The volume per atom, density and formation energy of crystals of space group P3m1 that contain carbon

This table gives the volume per atom, density and formation energy for 6 crystals of space group P3m1 that contain carbon. The values come from calculations with PET-OMat-S, done in UPET 0.3.1.

\begin{tabular}{lrrr}
\hline
crystal & volume per atom (Å³) & density (g/cm³) & formation energy (eV/atom) \\
\hline
TaMo2CN2 & 10.55 & 10.8 & -0.548 \\
TaSnPbC & 21.59 & 10.0 & 0.706 \\
TaNbVC3 & 10.59 & 9.4 & -0.521 \\
Si2Pb3C3 & 19.26 & 7.7 & 0.882 \\
HfSi2Ge2C & 16.61 & 6.5 & 0.178 \\
SiSn3C4 & 15.01 & 6.0 & 0.775 \\
\hline
\end{tabular}

- The volume per atom ranges from 10.55 Å³ for TaMo2CN2 to 21.59 Å³ for TaSnPbC.
- Most crystals with a higher formation energy also have a larger volume per atom. The rule is not strict.
- The tendency fails for Si2Pb3C3 and TaSnPbC. Of the two, Si2Pb3C3 has the higher formation energy, with 0.882 eV/atom against 0.706 eV/atom. But the volume per atom of Si2Pb3C3 is smaller: 19.26 Å³ against 21.59 Å³.

These calculations do not show whether all of these crystals can be made. Some exist only on paper.